**Work function and mean nearest-neighbour distance of films with (110) faces**

We calculate the work function and mean nearest-neighbour distance of 10 films with (110) faces with PBE in SIESTA, and the following table reports the results.

```
crystal,crystal structure,film,work function (eV),mean nearest-neighbour distance (Å)
Ni2AuSn(110),Heusler,8.8 Å,4.606,2.6479
TiTaAlRu(110),–,"9 Å, Al at the surface",4.190,2.6815
AlCu(110),P4/mmm,4.1 Å,4.121,2.6252
TiTaCoRu(110),–,"9 Å, Co at the surface",3.716,2.5674
LiAg(110),CsCl type,9.0 Å,3.286,2.7121
Zn2NiCu(110),P4/mmm,7.7 Å,3.931,2.4867
Si4SeO7(110),–,"12 Å, Se at the surface",3.309,1.8228
ZrHfN2(110),P4/mmm,6.9 Å,2.058,2.2254
AlGaCo2(110),–,"8 Å, Ga at the surface",4.644,2.4413
Co3Pt2Si(110),–,"11 Å, Si at the surface",4.316,2.5454
```

Among these crystals, AlGaCo2(110) has the largest work function, 4.644 eV, and ZrHfN2(110) the smallest, 2.058 eV. Across the table, the work function and the mean nearest-neighbour distance vary without a recognizable pattern. The mean work function is 4.318 eV among the 3 crystals that contain aluminium and 3.603 eV among the others. A near match in work function between LiAg(110) (3.286 eV) and Si4SeO7(110) (3.309 eV) does not carry over to the mean nearest-neighbour distance, which is 2.7121 Å for the one and 1.8228 Å for the other.